The table below lists 14 crystals that contain tellurium with their density, formation energy and density of states near the Fermi level. All values were calculated with optB88-vdW in CP2K 2026.2.

| crystal | density (g/cm³) | formation energy (eV/atom) | DOS within 0.2 eV of the Fermi level (states/eV per atom) |
|---|---|---|---|
| Hg5Te2SeS2 (I4mm) | 8.96 | −0.036 | 0.5 |
| ReWTe3S (P3m1) | 8.71 | −0.036 | 0.4 |
| PdTe (rock salt) | 8.53 | −0.190 | 0.7 |
| PdPtTe2S2 (Pm) | 7.70 | −0.380 | 0.2 |
| HfTeSe (P3m1) | 7.42 | −1.151 | 0.1 |
| TaMoTe2S2 (P3m1) | 7.17 | −0.668 | 0.6 |
| HfSnTe4 (P2/m) | 6.63 | −0.463 | 0.5 |
| NbMoTeSe3 (P3m1) | 6.50 | −0.604 | 0.6 |
| Cd4TeSe2S (P4mm) | 6.34 | −0.476 | 0.2 |
| ZrMoTeSe3 (P3m1) | 6.16 | −0.751 | 0.4 |
| MoSnTeSe3 (P3m1) | 6.13 | −0.250 | 0.3 |
| Y2TeSe (R-3m) | 5.97 | −1.643 | 0.4 |
| Y4Te3 (R-3m) | 5.72 | −1.214 | 0.7 |
| TiTeSe (P-6m2) | 5.46 | −0.862 | 0.5 |

Crystals with a higher density mostly have a higher formation energy as well. This does not hold for HfTeSe and MoSnTeSe3. The density of HfTeSe is higher (7.42 g/cm³ against 6.13 g/cm³), but its formation energy of −1.151 eV/atom is lower than the −0.250 eV/atom of MoSnTeSe3.